### Table of minimum optical phonon frequency and mean nearest-neighbour distance for crystals of space group I4/mmm

We calculated the minimum optical phonon frequency and mean nearest-neighbour distance of 9 crystals of space group I4/mmm with rev-vdW-DF2. The calculations were run in CP2K 2026.2, and the results are collected in the table below. The mean atomic mass listed here follows from the formula alone and is not an output of the calculations.

```
crystal        mean atomic mass (u)  min. optical phonon at Γ (cm⁻¹)  mean nearest-neighbour distance (Å)
Pt2W                         191.33                            73.19                                2.745
Pt2Mo                        162.04                            92.26                                2.745
Sn5Te4Se                     118.29                           -62.53                                3.149
Cd5Te4Se                     115.14                            25.81                                2.955
Cs2GeSnBr2Cl4                 75.88                           -70.82                                2.935
NiCu2                         61.93                           173.25                                2.505
MoSi2                         50.71                           262.00                                2.608
SrN2                          38.54                           245.67                                1.687
YSc2N3                        36.81                            70.85                                2.223
```

The largest mean nearest-neighbour distance in the table belongs to Sn5Te4Se (3.149 Å). The smallest mean nearest-neighbour distance belongs to SrN2 (1.687 Å). The mean nearest-neighbour distance and the minimum optical phonon frequency tend to run in opposite directions here. Where the mean nearest-neighbour distance is larger, the minimum optical phonon frequency is mostly lower. Compare Pt2Mo with YSc2N3: the mean nearest-neighbour distance of Pt2Mo is larger (2.745 Å against 2.223 Å), while its minimum optical phonon frequency is higher (92.26 cm⁻¹ against 70.85 cm⁻¹). This runs against the tendency. The frequencies in this table follow the common convention that imaginary values are printed with a minus sign. Whenever one appears, the structure it belongs to is not stable in this form.